**The electron affinity and ionisation energy of sheets that contain selenium**

For 10 sheets that contain selenium, the electron affinity and ionisation energy given below were calculated with PBE using PySCF 2.15.1. The crystal structures were relaxed beforehand with PBEsol.

```
crystal	electron affinity (eV)	ionisation energy (eV)
Hf2PSe2Cl	5.160	5.177
Hf4Te4SeS3	4.765	4.823
MnBi2Se4	4.448	5.108
BiSbSe3	4.873	5.517
Hf4P2Se3SCl2	5.128	5.424
HfSeS	5.064	5.851
GeSnSe4	5.610	5.892
TiSeS	5.771	6.260
ZrSe3	5.139	5.198
Ti2SeS3	5.827	6.212
```

On the whole, the electron affinity increases with the ionisation energy, though the trend admits exceptions. One departure from the trend concerns BiSbSe3 and Hf2PSe2Cl. The ionisation energy is 5.517 eV for BiSbSe3 and 5.177 eV for Hf2PSe2Cl, while the electron affinity is 4.873 eV and 5.160 eV respectively, so the electron affinity of BiSbSe3 is smaller.